A table of outward shift of the neighbours and maximum shift of a host atom for germanium vacancies

For 12 germanium vacancies, the outward shift of the neighbours and maximum shift of a host atom were computed with PBEsol. The program used was the unnamed code. The table summarises the results.

\begin{tabular}{lrrrr}
\hline
crystal & crystal structure & defect & mean outward shift of neighbours (Å) & max. shift of a host atom (Å) \\
\hline
SiGeSn2 & P3m1 & Ge vacancy (next to 4 Si), cell of 31 atoms & -0.63 & 2.27 \\
Ge3Sn & P6\_3mc & Ge vacancy (next to 3 Ge and 1 Sn), cell of 31 atoms & -0.51 & 1.89 \\
Si3Ge4Sn & I2\_12\_12\_1 & Ge vacancy (next to 2 Si and 2 Sn), cell of 31 atoms & -0.41 & 0.62 \\
Ge15Sn & P3m1 & Ge vacancy (site 3 of 15), cell of 47 atoms & -0.45 & 0.62 \\
SiGeSn & P3m1 & Ge vacancy (next to 4 Sn), cell of 23 atoms & -0.47 & 0.53 \\
Si4Ge & C2 & Ge vacancy, cell of 29 atoms & -0.40 & 0.52 \\
Ge7Sn & Pmn2\_1 & Ge vacancy (site 6 of 7), cell of 31 atoms & -0.27 & 0.51 \\
SiGe13 & R3m & Ge vacancy (site 2 of 13), cell of 41 atoms & -0.45 & 0.48 \\
SiGe7 & P3m1 & Ge vacancy (site 3 of 7), cell of 71 atoms & -0.39 & 0.40 \\
Ge2SeS & – & Ge vacancy (next to 2 S and 1 Se), sheet, cell of 35 atoms & 0.21 & 0.30 \\
YNbGe2O8 & I-4 & Ge vacancy (site 1 of 2), cell of 23 atoms & 0.11 & 0.17 \\
Ti10Si3Ge3 & P-62m & Ge vacancy, cell of 31 atoms & -0.03 & 0.11 \\
\hline
\end{tabular}

Of the crystals in the table, the Ge vacancy in Ge2SeS has the largest outward shift of the neighbours, 0.21 Å, and the Ge vacancy in SiGeSn2 has the smallest, -0.63 Å. When we compare outward shift of the neighbours and maximum shift of a host atom, we find that they tend to move in opposite directions: a larger outward shift of the neighbours mostly goes with a smaller maximum shift of a host atom.

The trend does not hold for the Ge vacancy in Si4Ge and the Ge vacancy in SiGe13. Although the outward shift of the neighbours of the Ge vacancy in Si4Ge is larger (-0.40 Å compared with -0.45 Å), its maximum shift of a host atom of 0.52 Å is larger than the 0.48 Å of the Ge vacancy in SiGe13. A further exception concerns the Ge vacancy in Ge2SeS and the Ge vacancy in Ti10Si3Ge3: the Ge vacancy in Ge2SeS has the larger outward shift of the neighbours (0.21 Å against -0.03 Å), yet its maximum shift of a host atom is larger than that of the Ge vacancy in Ti10Si3Ge3 (0.30 Å against 0.11 Å). It is useful to divide the table into two groups. For the 6 crystals that contain tin, the mean outward shift of the neighbours is -0.46 Å. For the other crystals it is -0.16 Å.